Calculated formation energy and band gap are given for 8 crystals of space group Imm2 that contain sulfur. The calculations used PBE and were run in Quantum ESPRESSO. Mean atomic masses follow from the formula of each crystal and are not results of the calculations.

| crystal | formation energy (eV/atom) | band gap (eV) | mean atomic mass (u) |
|---|---|---|---|
| Mg5TeSeS3 | -1.254 | 1.63 | 42 |
| Mg4CdSe4S | -1.144 | 2.15 | 56 |
| MgZnPbS3 | -0.742 | 0.70 | 66 |
| ReMoTe2S2 | -0.473 | 0.00 | 100 |
| CdSn4Se4S | -0.442 | 0.33 | 94 |
| Pd4S5F3 | -0.322 | 0.00 | 54 |
| CdHg4Se4S | -0.273 | 0.00 | 126 |
| MnGe3Se2S2 | -0.257 | 0.00 | 62 |

There is a tendency for the formation energy to be lower in crystals whose band gap is larger, with some exceptions. Mg4CdSe4S and Mg5TeSeS3 do not follow this tendency. Mg4CdSe4S has the larger band gap (2.15 eV against 1.63 eV), but its formation energy (-1.144 eV/atom) is higher than that of Mg5TeSeS3 (-1.254 eV/atom). Band gaps from PBE are usually smaller than measured values. Calculations of this type do not show that all of these crystals can be made. Some have not been made and exist only on paper.